### Calculated mean nearest-neighbour distance and density of crystals of four elements

For 12 crystals of four elements, the mean nearest-neighbour distance and density were calculated with PBE, using Quantum ESPRESSO. The results are gathered in the table below. Unlike the other columns, the mean atomic mass does not come from the calculations but from the formula of each crystal.

```
crystal	structure	mean nearest-neighbour distance (Å)	mean atomic mass (u)	density (g/cm³)
Li2TiMoO6	R3	1.869	25.37	4.063
CoNi2PtSi4	Pm	2.313	60.47	7.788
Cs2NaScF6	P4/mmm	2.292	44.78	4.013
Ta3MoSi4Ge4	I4mm	2.707	86.80	9.403
NbMoSi2Ge2	Pm	2.572	65.05	6.863
LaAl2BiO6	R32	2.027	49.78	7.456
Cs2AgSbCl6	Fm-3m	2.916	70.81	3.687
InAgAuPd	P3m1	2.813	131.52	11.761
Cs6IBrO2	P4/mmm	3.186	103.63	4.187
Al4As3PO16	I-4	1.687	25.82	2.562
ZnCd2SnO4	Pmm2	2.088	59.11	6.019
PdPtBiSb	P3m1	2.794	158.06	11.738
```

If we compare the mean atomic mass with the mean nearest-neighbour distance, we see a general tendency for a higher mean atomic mass to come with a larger mean nearest-neighbour distance. PdPtBiSb and Cs2AgSbCl6 are one example that goes against this tendency. PdPtBiSb has the higher mean atomic mass (158.06 u against 70.81 u), but its mean nearest-neighbour distance is smaller: 2.794 Å against 2.916 Å. Among the crystals in the table, Cs6IBrO2 has the largest mean nearest-neighbour distance (3.186 Å), and Al4As3PO16 has the smallest mean nearest-neighbour distance (1.687 Å).